This entry lists 8 copper interstitials in crystals that contain selenium together with their maximum shift of a host atom and maximum gap near the Fermi level, which I obtained from PBE+D3(BJ) calculations in GPAW.

| crystal | crystal structure | defect | max. shift of a host atom (Å) | max. gap near the Fermi level (eV) |
|---|---|---|---|---|
| HfSe2 | CdI2 type | Cu interstitial, cell of 28 atoms | 0.033 | 0.28 |
| Hf3Se2S4 | P-3m1 | Cu interstitial, cell of 37 atoms | 0.110 | 0.32 |
| W3MoSe8 | P-6m2 | Cu interstitial, cell of 37 atoms | 0.196 | 0.24 |
| WMoTe2Se2 | P3m1 | Cu interstitial, cell of 25 atoms | 0.252 | 0.30 |
| Ga3InSeS3 | P3m1 | Cu interstitial, cell of 33 atoms | 0.272 | 0.93 |
| Ga2TeSe | P-3m1 | Cu interstitial, cell of 33 atoms | 0.318 | 0.29 |
| GaIn3Se4 | P3m1 | Cu interstitial, cell of 33 atoms | 0.333 | 0.26 |
| Ga4Se3S | P3m1 | Cu interstitial, cell of 33 atoms | 0.342 | 0.72 |

In this set the maximum shift of a host atom is smallest for the Cu interstitial in HfSe2 (0.033 Å) and largest for the Cu interstitial in Ga4Se3S (0.342 Å). In this set the maximum gap near the Fermi level does not follow the maximum shift of a host atom in any clear way. The 4 crystals that contain gallium have a mean maximum shift of a host atom of 0.316 Å, the others one of 0.148 Å.